Calculated degree of spin polarisation near the Fermi level, density of states near the Fermi level and maximum atomic spin moment of crystals that contain manganese

Calculations with PBEsol in VASP provide the degree of spin polarisation near the Fermi level, density of states near the Fermi level and maximum atomic spin moment of 11 crystals that contain manganese, which are set out in the table below.

| crystal | degree of spin polarisation (%) | DOS within 0.2 eV of the Fermi level (states/eV per atom) | max. spin moment of an atom (μB) |
|---|---|---|---|
| TaMnB4 (R3m) | 14 | 0.4 | 1.4 |
| MnAu2SnS4 (I-42m) | 21 | 0.2 | 3.9 |
| Sr3Mn2O5 (Immm) | 22 | 0.2 | 3.1 |
| Mn2Ni3Cu3 (P4mm) | 24 | 0.3 | 3.5 |
| Mn4Al5Co (P4/mmm) | 28 | 0.5 | 2.2 |
| MnNiSe2 (P-3m1) | 30 | 0.5 | 3.5 |
| Mn3AlPt4 (Im-3m) | 35 | 0.6 | 3.8 |
| Mn3GeC (Pm-3m) | 35 | 0.6 | 1.0 |
| MnFeCo2Pd4 (Pmm2) | 45 | 0.8 | 3.7 |
| MnHg (CsCl type) | 63 | 0.9 | 3.7 |
| MnCu3 (Cu3Au type) | 70 | 0.7 | 3.6 |

There is a general tendency for the density of states near the Fermi level to increase along with the degree of spin polarisation near the Fermi level: a higher degree of spin polarisation near the Fermi level usually goes together with a higher density of states near the Fermi level. An exception can be seen in Sr3Mn2O5 compared with TaMnB4, since Sr3Mn2O5 has a higher degree of spin polarisation near the Fermi level (22 % as opposed to 14 %) but a lower density of states near the Fermi level (0.2 states/eV per atom as opposed to 0.4 states/eV per atom).